## Density, refractive index, minimum direct gap and static permittivity of crystals of two elements

We calculated the density, refractive index, minimum direct gap and static permittivity of 8 crystals of two elements with r2SCAN+D4. The calculations used the unnamed code. The table gives the results.

```
crystal,density (g/cm³),long-wavelength refractive index,minimum direct gap (eV),static relative permittivity
In2Te5 (I4/m),5.9,3.47,1.3,21
SiO2 (Pa-3),4.6,1.93,5.5,14
AgCl (rock salt),5.7,2.14,3.6,10
AcBr3 (P6_3/m),5.8,1.94,4.6,8
CaF2 (fluorite),3.2,1.48,8.3,7
MgSe (zinc blende),3.3,2.06,3.4,7
CaCl2 (Pnnm),2.2,1.64,6.1,6
KCl (rock salt),2.0,1.50,5.9,5
```

Minimum direct gap and refractive index mostly run in opposite directions. A larger minimum direct gap usually comes with a lower refractive index. Compare AgCl with MgSe. The minimum direct gap of AgCl is larger, at 3.6 eV against 3.4 eV. But its refractive index is higher, at 2.14 against 2.06. The largest minimum direct gap in the table belongs to CaF2 (8.3 eV). The smallest minimum direct gap belongs to In2Te5 (1.3 eV).